### Maximum zone-centre phonon frequency without LO shift and elastic constant C11 of crystals of three elements: calculated values

The table lists the maximum zone-centre phonon frequency without LO shift and elastic constant C11 of 9 crystals of three elements, calculated with SevenNet-0 in SevenNet. The column for mean atomic mass follows directly from each formula and involves no calculation of the crystal.

<table>
<tr><th>crystal</th><th>structure</th><th>max. phonon at Γ, no LO shift (cm⁻¹)</th><th>C11 (GPa)</th><th>mean atomic mass (u)</th></tr>
<tr><td>TiSiC2</td><td>P-4m2</td><td>674.7</td><td>320.36</td><td>24.99</td></tr>
<tr><td>NbSi5C6</td><td>P3m1</td><td>842.7</td><td>353.19</td><td>25.45</td></tr>
<tr><td>ZrSiO4</td><td>I4_1/amd</td><td>956.6</td><td>368.30</td><td>30.55</td></tr>
<tr><td>TiSnF6</td><td>Fm-3m</td><td>534.0</td><td>99.92</td><td>35.07</td></tr>
<tr><td>InFeO3</td><td>cubic perovskite</td><td>596.6</td><td>158.52</td><td>43.73</td></tr>
<tr><td>YTaO4</td><td>I4_1md</td><td>776.8</td><td>343.98</td><td>55.64</td></tr>
<tr><td>VMnAs2</td><td>P-3m1</td><td>251.6</td><td>101.93</td><td>63.93</td></tr>
<tr><td>Ni2AuSn3</td><td>P6_3/mmc</td><td>199.9</td><td>111.74</td><td>111.75</td></tr>
<tr><td>GaIn3Sb4</td><td>P-43m</td><td>162.7</td><td>49.72</td><td>112.65</td></tr>
</table>

Crystals with a higher elastic constant C11 mostly have a higher maximum zone-centre phonon frequency without LO shift as well. Compare Ni2AuSn3 and TiSnF6. The elastic constant C11 is 111.74 GPa for Ni2AuSn3 and 99.92 GPa for TiSnF6, and the maximum zone-centre phonon frequency without LO shift is 199.9 cm⁻¹ for Ni2AuSn3 and 534.0 cm⁻¹ for TiSnF6. The crystal with the higher elastic constant C11 thus has the lower maximum zone-centre phonon frequency without LO shift, against the tendency.